### Crystals of space group I4_1/a: calculated mean nearest-neighbour distance, elastic constant C13 and elastic constant C12

The following values of mean nearest-neighbour distance, elastic constant C13 and elastic constant C12 were obtained from r2SCAN calculations in the unnamed plane-wave code for 6 crystals of space group I4_1/a.

| crystal | mean nearest-neighbour distance (Å) | C13 (GPa) | C12 (GPa) |
|---|---|---|---|
| NbO2 | 1.9538 | 176.80 | 125.9 |
| HfGeO4 | 1.8306 | 144.43 | 183.0 |
| ZrGeO4 | 1.8329 | 140.09 | 179.8 |
| GeSnO4 | 1.8265 | 126.49 | 185.9 |
| CaWO4 | 1.8970 | 48.49 | 66.4 |
| BaWO4 | 1.9441 | 44.29 | 57.4 |

The elastic constant C12 is highest for GeSnO4, at 185.9 GPa, and lowest for BaWO4, at 57.4 GPa. The table shows a tendency for the elastic constant C12 to be lower in crystals whose mean nearest-neighbour distance is larger. The tendency does not hold for every pair. For NbO2, the mean nearest-neighbour distance is larger than for CaWO4 (1.9538 Å and 1.8970 Å), but the elastic constant C12 is higher (125.9 GPa and 66.4 GPa).